## Effective electron mass and minimum direct gap of single layers

The table lists 9 single layers with their effective electron mass and minimum direct gap. All values were calculated with LDA in FLEUR. Before these calculations, all structures had been relaxed with r2SCAN+D3(BJ).

```
crystal	electron mass (mₑ)	minimum direct gap (eV)
Sb2Te3	0.089	0.903
In2TeSe	0.161	1.018
BiTeI	0.175	1.847
SiSeS	0.244	1.347
WS2	0.294	1.827
SnO2	0.346	3.344
CdCl2	0.444	3.739
MoSe2	0.518	1.477
ZrNCl	0.585	2.075
```

CdCl2 has the largest minimum direct gap in the table, 3.739 eV. Sb2Te3 has the smallest, 0.903 eV. The minimum direct gap and the effective electron mass tend to rise together. A larger minimum direct gap usually comes with a larger effective electron mass. Among the departures from this tendency is BiTeI. Its minimum direct gap of 1.847 eV exceeds the 1.477 eV of MoSe2, whereas its effective electron mass (0.175 mₑ) is smaller than the 0.518 mₑ found for MoSe2. CdCl2 and ZrNCl also break the trend. The minimum direct gap of CdCl2 is larger, at 3.739 eV against 2.075 eV. But the effective electron mass of CdCl2 is smaller, at 0.444 mₑ against 0.585 mₑ. Of the crystals here, 3 contain tellurium. For them the mean minimum direct gap is 1.256 eV, against 2.301 eV for the others.